Notes on elastic constant C44, elastic constant C33 and longitudinal speed of sound in crystals that contain zirconium

Calculated elastic constant C44, elastic constant C33 and longitudinal speed of sound for 19 crystals that contain zirconium (PET-OMAD-S, UPET).

```
crystal       structure  C44 (GPa)  C33 (GPa)  longitudinal speed of sound (km/s)
Li2ZrF6           P-31m       44.7      111.7                                5.40
Zr4AgAu          P4/mmm       64.7      121.9                                4.02
MgZrH6             R-3m       50.2      143.4                                6.81
Na2ZrMoO6            R3       47.3      182.8                                6.44
SrZrB4C4           P4/m       85.5      206.3                                8.76
Zr4AlSn           P-6m2       45.9      213.8                                5.03
ZrIrSi3            I4mm       38.2      290.9                                5.28
ZrHfGe2          P4/mmm       27.9      291.9                                4.63
BaZrO3           I4/mcm       50.5      300.0                                6.27
ZrNbB4           P6/mmm      229.6      345.9                                8.64
Zr2Hf2N3            R3m       73.3      351.7                                5.58
YZr3B8           P6/mmm      208.4      375.0                                8.89
ZrHfTi2Nb2N6       P3m1      191.9      390.2                                7.36
Zr3HfC3N            R3m      177.7      398.8                                7.17
ZrHf2C2N           P3m1      185.4      416.2                                6.38
ZrVCN               R3m      178.1      433.7                                8.27
ZrNbCN             P3m1      121.7      509.6                                7.61
Zr2NbCN2           I4mm      116.6      515.1                                7.67
ZrTi2CN2         I4/mmm      127.7      582.0                                8.74
```

The elastic constant C44 broadly follows the longitudinal speed of sound: a higher longitudinal speed of sound usually comes with a higher elastic constant C44. Compare SrZrB4C4 with ZrHfTi2Nb2N6: SrZrB4C4 has the higher longitudinal speed of sound (8.76 km/s against 7.36 km/s) but the lower elastic constant C44 (85.5 GPa against 191.9 GPa).